## Calculated values of surface energy and band gap across films that contain beryllium

The table that follows reports the surface energy and band gap of 9 films that contain beryllium, each calculated with PBEsol in VASP.

| crystal | crystal structure | film | surface energy (J/m²) | band gap (eV) |
|---|---|---|---|---|
| MgBeSe2(11-20) | P3m1 | 9.7 Å | 0.33 | 2.9 |
| Be2CdHgS4(11-20) | P3m1 | 5.6 Å | 0.24 | 2.1 |
| ZnBe3Cd2Te3Se3(10-10) | P31m | 18.3 Å | 0.34 | 1.5 |
| Be3HgSe2S2(11-20) | R3m | 9.1 Å | 0.17 | 1.4 |
| Be3Ni(100) | I4/mmm | 6.3 Å | 2.59 | 0.0 |
| Ti3Be2Ga(10-10) | P-3m1 | 3.7 Å | 2.43 | 0.0 |
| Be2B(111) | antifluorite | 15.8 Å | 2.07 | 0.0 |
| Ta2Be(101) | I4/mcm | 9.4 Å | 3.08 | 0.0 |
| BeCo(110) | CsCl type | 7.3 Å | 3.07 | 0.0 |

There is a broad tendency for the band gap to be smaller in crystals whose surface energy is higher. Compare MgBeSe2(11-20) with Be3HgSe2S2(11-20). The surface energy is higher for MgBeSe2(11-20) (0.33 J/m² against 0.17 J/m²), but the band gap of MgBeSe2(11-20) is larger (2.9 eV against 1.4 eV). Of the entries, 3 crystals contain selenium, and their mean surface energy is 0.28 J/m², whereas the remaining crystals average 2.25 J/m². The surface energy ranges from 0.17 J/m² for Be3HgSe2S2(11-20) up to 3.08 J/m² for Ta2Be(101).